**Computed band gaps of crystals that contain gallium**

For 6 crystals that contain gallium we calculated the band gaps with TPSS in VASP, and the table collects the results. Before any of this, the structures had already been relaxed with r2SCAN. Keep in mind that the mean atomic mass comes from the formula, not from the calculations.

```
crystal,mean atomic mass (u),band gap (eV)
ZnGa2SiN4 (I-42m),36.12,2.5
Ga5InSb5As (Cm),95.60,0.0
Ga4Sb3As (Cm),89.89,0.0
GaIn5SbP5 (Pmm2),76.70,0.2
Mn2Ga (I4/mmm),59.87,0.0
YGaO3 (C2/m),41.33,3.6
```

A quick split helps here: the 3 crystals that contain antimony come to 0.1 eV in mean band gap, the others to 2.0 eV. As a rough pattern, crystals with a larger band gap tend to have a lower mean atomic mass, though not every pair follows it. One pair that breaks the pattern is GaIn5SbP5 and Mn2Ga. The band gap of GaIn5SbP5 is 0.2 eV and that of Mn2Ga is 0.0 eV, yet the mean atomic mass of GaIn5SbP5, 76.70 u, is higher than the 59.87 u of Mn2Ga.